Calculated distance to the site's neighbours and change in volume per atom of point defects in crystals that contain vanadium

Calculations with r2SCAN+rVV10 in VASP 6.6.1 were carried out for 8 point defects in crystals that contain vanadium, and the resulting distance to the site's neighbours and change in volume per atom are collected below.

<table>
<tr><th>crystal</th><th>crystal structure</th><th>defect</th><th>mean distance to neighbours (Å)</th><th>change in volume (%)</th></tr>
<tr><td>VS2</td><td>P6_3mc</td><td>Bi-doped, cell of 24 atoms</td><td>2.591</td><td>10.0</td></tr>
<tr><td>Nb3VC2N2</td><td>P3m1</td><td>12.5% Cl</td><td>2.346</td><td>2.4</td></tr>
<tr><td>Mg4VN4</td><td>P-43m</td><td>25% C</td><td>2.175</td><td>1.3</td></tr>
<tr><td>VMo3Te6S2</td><td>Pmm2</td><td>16.7% Bi</td><td>2.891</td><td>0.4</td></tr>
<tr><td>VCrWN3</td><td>P3m1</td><td>16.7% C</td><td>2.100</td><td>0.2</td></tr>
<tr><td>VWCN</td><td>R3m</td><td>14.3% O</td><td>2.348</td><td>0.2</td></tr>
<tr><td>V2Mo2Te7Se</td><td>P3m1</td><td>25% Fe</td><td>2.616</td><td>-0.7</td></tr>
<tr><td>VPtS4</td><td>P-3m1</td><td>Fe-doped, cell of 24 atoms</td><td>2.281</td><td>-1.9</td></tr>
</table>

Within this set, the change in volume per atom cannot be inferred from the distance to the site's neighbours, as no clear relation between them is seen.